**Films that contain rubidium: band gap, ionisation energy and electron affinity**

Calculated with PBE0@PBE in GPAW 26.7.0, the band gap, ionisation energy and electron affinity of 13 films that contain rubidium are set out below. The geometries were taken from an earlier relaxation with PBEsol.

```
crystal            crystal structure                    film  band gap (eV)  ionisation energy (eV)  electron affinity (eV)
Rb2K3Cl5(010)                   C2/m                   5.3 Å          6.198                   6.959                    0.76
Rb4HCl3(110)                  P4/mmm                   9.7 Å          4.455                   4.965                    0.51
RbBr(110)                  CsCl type                  11.5 Å          5.592                   6.513                    0.92
RbBa2PCl2(11-20)               P-6m2                   6.7 Å          1.703                   3.168                    1.46
RbAsC2N2(100)                      –  9 Å, As at the surface          3.886                   5.471                    1.59
CsRb2K3Br6(11-20)                  –  7 Å, Rb at the surface          5.736                   6.917                    1.18
RbKCl2(11-20)                   R-3m                   4.5 Å          6.525                   7.407                    0.88
Rb2S(010)                       Pnma                   7.6 Å          2.944                   3.919                    0.98
RbCl(001)                  rock salt                   9.8 Å          6.780                   7.459                    0.68
RbC2N3(100)                        –   9 Å, N at the surface          6.399                   7.398                    1.00
Rb2LiRhCl6(10-10)              P-3m1                  17.9 Å          4.132                   6.790                    2.66
RbYCdAs2(010)                 Cmc2_1                   7.5 Å          1.718                   4.090                    2.37
Rb4PdPtC4(11-20)               P-3m1                   5.3 Å          2.116                   2.548                    0.43
```

The band gaps and ionisation energies broadly rise together: crystals with a larger band gap mostly show a higher ionisation energy. One departure from the tendency involves Rb4HCl3(110) and RbAsC2N2(100). Although Rb4HCl3(110) has the larger band gap of the two, at 4.455 eV against 3.886 eV, its ionisation energy of 4.965 eV is lower than the 5.471 eV of RbAsC2N2(100). The mean band gap is 6.153 eV for the 3 crystals that contain potassium and 3.973 eV for the remainder.